### Crystals of three elements: elastic constant C12 and formation energy

Listed: elastic constant C12 and formation energy of 19 crystals of three elements. All values were calculated with MACE-MPA-0 in MACE.

\begin{tabular}{lrrr}
\hline
crystal & structure & C12 (GPa) & formation energy (eV/atom) \\
\hline
YSc5N6 & P-3m1 & 82.8 & -1.8946 \\
HgSO4 & F-43m & 40.5 & -1.0558 \\
Na2BrCl & P4/mmm & -2.4 & -1.6497 \\
Cu4SiP10 & R3m & 46.2 & -0.0976 \\
Nb6SiAs & Pm-3 & 109.5 & -0.3809 \\
PdPt3Se8 & R-3 & 69.5 & -0.2361 \\
Pb4Se3S & Pm-3m & 17.7 & -0.5634 \\
HfTi5N6 & P-31m & 145.1 & -1.5043 \\
AlAuSe2 & P-3m1 & 70.7 & -0.2701 \\
Sc3HfN4 & Pm-3m & 111.2 & -1.9995 \\
Si3SnO8 & P-4 & -15.2 & -2.5813 \\
CeLu2H9 & P-3m1 & 61.4 & -0.6120 \\
LaTlSe2 & R-3m & 20.2 & -1.4724 \\
In4SbP3 & P-43m & 48.8 & -0.1664 \\
HfNiPb5 & P4/mmm & 72.6 & 0.2534 \\
NiRuSi4 & R-3m & 139.0 & -0.3412 \\
ZrFe2C & Heusler & 177.5 & 0.8409 \\
Zr3TaC4 & P-6m2 & 213.5 & -0.5643 \\
InNi2Ag & P4/mmm & 68.1 & 0.0278 \\
\hline
\end{tabular}

Sorting by the formation energy gives no clear ordering of the elastic constant C12. Of all entries, the elastic constant C12 is highest for Zr3TaC4, at 213.5 GPa, and lowest for Si3SnO8, at -15.2 GPa. For Pb4Se3S and Zr3TaC4, the formation energies nearly coincide at -0.5634 eV/atom and -0.5643 eV/atom, whereas the elastic constant C12 is 17.7 GPa for Pb4Se3S and 213.5 GPa for Zr3TaC4.